# Mean nearest-neighbour distance and density of states near the Fermi level across crystals that contain lithium

The values in this table are mean nearest-neighbour distance and density of states near the Fermi level for 14 crystals that contain lithium, calculated in VASP at the PBE+D3(BJ) level. The mean atomic mass in the table is not a calculated result. It follows directly from the formula.

| crystal | mean nearest-neighbour distance (Å) | DOS within 0.2 eV of the Fermi level (states/eV per atom) | mean atomic mass (u) |
|---|---|---|---|
| Li2SiPbO4 (Pmmm) | 1.9525 | 0.08 | 39.1 |
| Li2PH2Cl (Amm2) | 1.9042 | 0.09 | 13.7 |
| Li2C3 (C2/m) | 1.6979 | 0.14 | 10.0 |
| Li2CdPb (F-43m) | 2.9652 | 0.17 | 83.4 |
| LiAu (CsCl type) | 2.6378 | 0.26 | 102.0 |
| LiZn2 (P6/mmm) | 2.5388 | 0.26 | 45.9 |
| Li2Au (I4/mcm) | 2.6359 | 0.29 | 70.3 |
| NaLiNbO2 (P3m1) | 2.1018 | 0.34 | 31.0 |
| LiAlGe (I4_1md) | 2.6058 | 0.35 | 35.5 |
| Li2Ga2TeSe3 (P3m1) | 2.4779 | 0.36 | 64.7 |
| LiTa2S4 (P-3m1) | 2.4654 | 0.38 | 71.0 |
| LiAlAuPb (F-43m) | 2.9573 | 0.42 | 109.5 |
| LiMo3S6 (P-3m1) | 2.4252 | 0.55 | 48.7 |
| LiDyPCl (R3m) | 2.6455 | 1.21 | 59.0 |

Looking at the mean nearest-neighbour distance, the range runs from 1.6979 Å for Li2C3 up to 2.9652 Å for Li2CdPb. In most cases, a crystal whose mean nearest-neighbour distance is larger also has a mean atomic mass that is higher.

The trend does not hold everywhere. LiAlGe has a larger mean nearest-neighbour distance than LiTa2S4 (2.6058 Å vs. 2.4654 Å), and still its mean atomic mass (35.5 u) is lower than that of LiTa2S4 (71.0 u). LiDyPCl and Li2Au are another exception: LiDyPCl has the larger mean nearest-neighbour distance of the two (2.6455 Å against 2.6359 Å), yet its mean atomic mass is lower, at 59.0 u compared with 70.3 u for Li2Au. With mean nearest-neighbour distances of 2.6378 Å and 2.6455 Å, LiAu and LiDyPCl are very close in mean nearest-neighbour distance. Their mean atomic masses, 102.0 u and 59.0 u, are not. These calculations do not show which of the crystals can be made in practice, and some are known only on paper.